**Minimum direct gap, ionisation energy, surface energy and electron affinity of films with (010) faces**

In this example we look at 9 films with (010) faces. For each of them the table gives the minimum direct gap, ionisation energy, surface energy and electron affinity, all calculated with PBEsol using Quantum ESPRESSO.

| crystal | crystal structure | film | minimum direct gap (eV) | ionisation energy (eV) | surface energy (J/m²) | electron affinity (eV) |
|---|---|---|---|---|---|---|
| HfTiO4(010) | P2_12_12 | 7.6 Å | 2.7 | 6.5 | 1.398 | 3.9 |
| CdPbO2(010) | P2_1/m | 4.0 Å | 2.5 | 5.1 | 0.485 | 2.8 |
| AlBN2(010) | Pmc2_1 | 15.0 Å | 2.1 | 5.3 | 2.959 | 3.3 |
| Al2GaAsP2(010) | Imm2 | 17.6 Å | 1.5 | 5.3 | 1.025 | 4.4 |
| Ga2AsN(010) | Cm | 5.3 Å | 1.4 | 5.4 | 0.861 | 4.2 |
| Ga3As2P(010) | Imm2 | 11.8 Å | 1.3 | 5.0 | 0.695 | 4.1 |
| Ga2InAsP2(010) | Cm | 8.0 Å | 1.2 | 5.2 | 0.718 | 4.1 |
| LiAuTe4(010) | P2/c | 13.1 Å | 0.8 | 4.2 | 0.294 | 3.7 |
| GaInAsP(010) | Pm | 6.1 Å | 0.6 | 5.2 | 0.698 | 4.6 |

- There is a clear trend between the ionisation energy and the surface energy. On the whole, the crystals with a higher ionisation energy also show a higher surface energy.
- An exception can be found in Ga2AsN(010) and AlBN2(010). With 5.4 eV, Ga2AsN(010) has a higher ionisation energy than AlBN2(010) with 5.3 eV, yet its surface energy (0.861 J/m²) is lower than the surface energy of AlBN2(010) (2.959 J/m²).
- If we sort the table by ionisation energy, HfTiO4(010) comes out on top with 6.5 eV, and LiAuTe4(010) sits at the bottom with 4.2 eV.